The table lists phonon-limited resistivity at 300 K, electron–phonon coupling constant and density of states near the Fermi level for 15 elemental crystals. All values were calculated with PBEsol in ABINIT.

```
crystal  structure  resistivity from phonons at 300 K (μΩ cm)  electron–phonon coupling λ  DOS within 0.2 eV of the Fermi level (states/eV per atom)
Ag        P6_3/mmc                                       1.82                        0.13                                                        0.3
Au          I4/mmm                                       2.49                        0.17                                                        0.3
Ag             hcp                                       2.02                        0.15                                                        0.3
Al             fcc                                       2.29                        0.40                                                        0.4
Al             hcp                                       2.63                        0.46                                                        0.4
Na             bcc                                       3.69                        0.19                                                        0.5
K              bcc                                       5.96                        0.13                                                        0.7
K              fcc                                       5.15                        0.11                                                        0.8
Re             hcp                                      12.01                        0.66                                                        0.8
Rb             fcc                                      11.30                        0.14                                                        0.9
Ti          P6/mmm                                      52.05                        0.49                                                        1.0
Zr             hcp                                      51.74                        0.72                                                        1.0
Rh             fcc                                       4.02                        0.36                                                        1.3
Y              fcc                                      31.77                        0.52                                                        1.5
Pt             fcc                                       8.14                        0.53                                                        1.8
```

The phonon-limited resistivity at 300 K is highest for Ti and lowest for Ag (P6_3/mmc), at 52.05 μΩ cm and 1.82 μΩ cm respectively. Crystals with a higher density of states near the Fermi level mostly have a higher phonon-limited resistivity at 300 K as well. Rh and Re go against this: Rh has the higher density of states near the Fermi level of the two (1.3 states/eV per atom against 0.8 states/eV per atom), yet its phonon-limited resistivity at 300 K is lower, 4.02 μΩ cm against 12.01 μΩ cm. Another case runs against the tendency. The density of states near the Fermi level of Pt (1.8 states/eV per atom) is higher than that of Ti (1.0 states/eV per atom), whereas the phonon-limited resistivity at 300 K of Pt (8.14 μΩ cm) is lower than the phonon-limited resistivity at 300 K of Ti (52.05 μΩ cm).